### Crystals of space group Pmn2_1 that contain oxygen, calculated mean nearest-neighbour distance, band gap and density

This table gives 7 crystals of space group Pmn2_1 that contain oxygen with their mean nearest-neighbour distance, band gap and density, calculated in VASP with PBE. Mean atomic mass is taken from the formula alone.

```
crystal  mean nearest-neighbour distance (Å)  band gap (eV)  mean atomic mass (u)  density (g/cm³)
V3O2F4                                 1.974           0.21                  29.0            4.137
MgCuO2                                 1.966           0.00                  30.0            4.143
Fe3O2F4                                1.991           0.00                  30.6            4.258
ZnBeO2                                 1.732           2.28                  26.6            4.714
TiNbO4                                 1.990           0.00                  34.1            4.992
TaNbO4                                 2.004           0.00                  56.3            7.767
TaWO4                                  2.001           0.00                  71.5           10.165
```

Mean nearest-neighbour distance spans from 1.732 Å for ZnBeO2 to 2.004 Å for TaNbO4. A higher mean atomic mass generally goes with a larger mean nearest-neighbour distance here, though not in every case. One exception: the mean atomic mass of MgCuO2 is higher than that of V3O2F4, 30.0 u against 29.0 u, yet its mean nearest-neighbour distance, 1.966 Å, is smaller than 1.974 Å.